## Crystals of space group I-42d: formation energy and band gap

This table gives calculated values of formation energy and band gap for 13 crystals of space group I-42d. The calculations were done with LDA in GPAW.

| crystal | formation energy (eV/atom) | band gap (eV) |
|---|---|---|
| CuSbN2 | 0.33 | 0.0 |
| In2BiAs | -0.07 | 0.0 |
| CdSiAs2 | -0.10 | 0.6 |
| ZnGeAs2 | -0.13 | 0.2 |
| In2SbAs | -0.15 | 0.0 |
| ZnSiAs2 | -0.18 | 1.0 |
| ZnGeP2 | -0.22 | 1.0 |
| AlAgTe2 | -0.30 | 1.1 |
| MgSiAs2 | -0.30 | 1.1 |
| Al2GeSe | -0.34 | 1.1 |
| CuPN2 | -0.45 | 1.8 |
| MgCdSe2 | -0.89 | 1.5 |
| AlCuS2 | -0.94 | 1.9 |

There is a tendency here: the higher the formation energy, the smaller the band gap. It does not hold for every pair. Compared with In2SbAs, CdSiAs2 has the higher formation energy (-0.10 eV/atom against -0.15 eV/atom), yet its band gap of 0.6 eV is larger than the 0.0 eV of In2SbAs. If we pick out the 6 crystals that contain arsenic, their average band gap is 0.5 eV. For the others, it is 1.2 eV. It is worth knowing that LDA usually underestimates band gaps compared with measurements.